### Calculated effective electron mass and band gap for crystals that contain fluorine

We calculated the effective electron mass and band gap for 11 crystals that contain fluorine, using mBJ in VASP, and collected the results in the table that follows. The crystal structures were relaxed beforehand with PBEsol, and these calculations start from those structures. The mean atomic mass column is different from the others, since it comes straight from the formula rather than from any calculation.

```
crystal,structure,electron mass (mₑ),mean atomic mass (u),band gap (eV)
CsTlF2,P4/mmm,0.50,93.82,4.4
Cs4IClF2,P4/m,0.57,91.50,5.5
CsAgF2,P4/mmm,0.62,69.69,4.1
Pb2OF5,C2/m,0.52,65.67,1.5
Cs2PdF6,Fm-3m,7.37,54.03,3.9
ZnF2,rutile,0.56,34.46,6.6
KMgF3,cubic perovskite,0.60,24.08,10.8
KNaMgF4,I4mm,0.65,23.20,10.7
AlF3,R-3c,0.63,20.99,11.3
NaF,rock salt,0.69,20.99,11.1
Na5Li3F8,I4/mmm,0.72,17.98,11.1
```

If you run down the column, Cs2PdF6 has the largest effective electron mass at 7.37 mₑ, and CsTlF2 has the smallest at 0.50 mₑ. Looking across the table, a larger effective electron mass tends to come with a lower mean atomic mass.

Compare Cs2PdF6 with AlF3. The effective electron mass is larger for Cs2PdF6 (7.37 mₑ against 0.63 mₑ), but the mean atomic mass of Cs2PdF6 is higher (54.03 u against 20.99 u). The effective electron mass of CsAgF2 is 0.62 mₑ and that of AlF3 is 0.63 mₑ, about the same. Their mean atomic masses, though, come out quite different: 69.69 u and 20.99 u.